## Calculated shear modulus, formation energy and elastic constant C33 of crystals that contain cadmium

For 13 crystals that contain cadmium we computed the shear modulus, formation energy and elastic constant C33 at the PBEsol level in Quantum ESPRESSO. The results are given in the following table.

```
crystal,structure,shear modulus (GPa),formation energy (eV/atom),C33 (GPa)
Cd2HgTe2Se,I-4m2,14.08,-0.33,54.3
Cd2TeSe,P-4m2,14.43,-0.45,57.3
ZnCd2HgSe4,P-4m2,16.95,-0.48,69.3
MgCdHgS3,P3m1,16.72,-0.74,90.8
CdZnS2,P-4m2,24.08,-0.71,92.5
InCdAsS,R3m,22.06,-0.39,99.5
Zn2CdHgSe4,R3m,19.21,-0.49,101.9
MgCdSe2,R-3m,36.21,-0.84,113.1
Cd3SnTe4,P4/mmm,24.31,-0.28,113.8
Zn2Cd2SeS3,P3m1,22.26,-0.66,119.6
CdZnS2,R3m,23.53,-0.70,123.5
Zn3CdSeS3,P3m1,26.82,-0.72,131.8
MgCd2F6,P-3m1,27.85,-2.56,142.6
```

As a rule of thumb for this table, the higher the elastic constant C33, the higher the shear modulus, although the trend is not strict. The trend does not hold for CdZnS2 (R3m) and MgCdSe2. The elastic constant C33 is 123.5 GPa for CdZnS2 (R3m) and 113.1 GPa for MgCdSe2, while the shear modulus is 23.53 GPa for CdZnS2 (R3m), which is lower than the 36.21 GPa of MgCdSe2.